This table covers 11 crystals that contain silver. For each crystal it gives net spin moment per atom and formation energy. The values come from PBE calculations run in Quantum ESPRESSO.

| crystal | structure | net moment per atom (μB) | formation energy (eV/atom) |
|---|---|---|---|
| Cs2CrAgCl6 | P-3m1 | 0.3 | -1.43 |
| LiNi2AgO4 | P2/m | 0.2 | -0.80 |
| Co7AgO8 | R-3m | 0.0 | -0.54 |
| CrAgSe2 | R3m | 0.8 | -0.36 |
| Mn9Ag2IrN3 | P-3m1 | 2.0 | -0.16 |
| Ti3Ag | Cu3Au type | 0.1 | 0.09 |
| Nb2Co3Ag | R-3m | 0.8 | 0.18 |
| Ag4PtIr3 | P-6m2 | 0.1 | 0.28 |
| CoCuAg | P3m1 | 0.0 | 0.29 |
| Co2NiAg | P4/mmm | 1.0 | 0.34 |
| Co2CuAg | P-6m2 | 0.9 | 0.35 |

Knowing the net spin moment per atom of a crystal in this table says little about its formation energy.